**Computed Young's modulus and Debye temperature for crystals that contain iodine**

For 10 crystals that contain iodine, the table gives the Young's modulus and Debye temperature as calculated with PBEsol in CP2K 2026.2.

| crystal | Young's modulus (GPa) | elastic Debye temperature (K) |
|---|---|---|
| K4ICl3 (Pm-3m) | 21.72 | 194.78 |
| K4I3Cl (Pm-3m) | 17.38 | 147.44 |
| Hg2As3I (C2/c) | 47.53 | 169.95 |
| Tl3IBr2 (P-6m2) | 15.02 | 91.27 |
| CsPbI3 (cubic perovskite) | 19.09 | 111.60 |
| In3IBr2 (P-6m2) | 12.14 | 96.69 |
| RbIO3 (R3m) | 49.80 | 260.11 |
| K3IBr2 (P-6m2) | 17.29 | 149.26 |
| CsKIBr (P4mm) | 12.25 | 109.75 |
| CuI (zinc blende) | 46.26 | 191.40 |

RbIO3 has the highest Young's modulus in the table (49.80 GPa), and In3IBr2 has the lowest Young's modulus (12.14 GPa). Where the Debye temperature is higher, the Young's modulus is mostly higher as well. K4ICl3 runs against this tendency: its Debye temperature is higher than that of Hg2As3I (194.78 K vs. 169.95 K), but its Young's modulus is lower (21.72 GPa vs. 47.53 GPa). With almost equal Debye temperature (194.78 K vs. 191.40 K), K4ICl3 and CuI still differ clearly in Young's modulus (21.72 GPa vs. 46.26 GPa). For the 4 crystals that contain bromine, the mean Young's modulus is 14.18 GPa, compared with 33.63 GPa for the rest.